For 9 crystals that contain calcium, formation energy and volume per atom were calculated with LDA, using SIESTA. The table gives the results. The mean atomic mass is not a calculated result. It follows from the formula.

| crystal | structure | mean atomic mass (u) | formation energy (eV/atom) | volume per atom (Å³) |
|---|---|---|---|---|
| CaMg2PN | P4/mmm | 26.7 | -1.10 | 16.023 |
| CaLiAlP2 | Pmmm | 27.2 | -0.29 | 22.630 |
| CaMg2AsN | P4/mmm | 35.5 | -1.14 | 16.529 |
| CaHfAl2O6 | P4/mmm | 36.9 | -3.46 | 9.364 |
| CaMg2CdS4 | Cm | 41.2 | -1.45 | 24.395 |
| Ca2In2O5 | Ima2 | 43.3 | -2.54 | 13.702 |
| CaMg2SbN | P4/mmm | 44.9 | -1.06 | 17.881 |
| CaSnO2 | Pmma | 47.7 | -2.39 | 14.673 |
| CaMg2BiN | P4/mmm | 62.3 | -0.98 | 18.460 |

As a rule, where the formation energy is higher, the volume per atom is larger too. Against the trend, CaMg2SbN has a higher formation energy than CaMg2CdS4, -1.06 eV/atom against -1.45 eV/atom, and a volume per atom that is smaller, 17.881 Å³ against 24.395 Å³. CaMg2PN 16.023 Å³, CaMg2AsN 16.529 Å³, CaMg2SbN 17.881 Å³, CaMg2BiN 18.460 Å³. Down the group, the volume per atom rises at each step.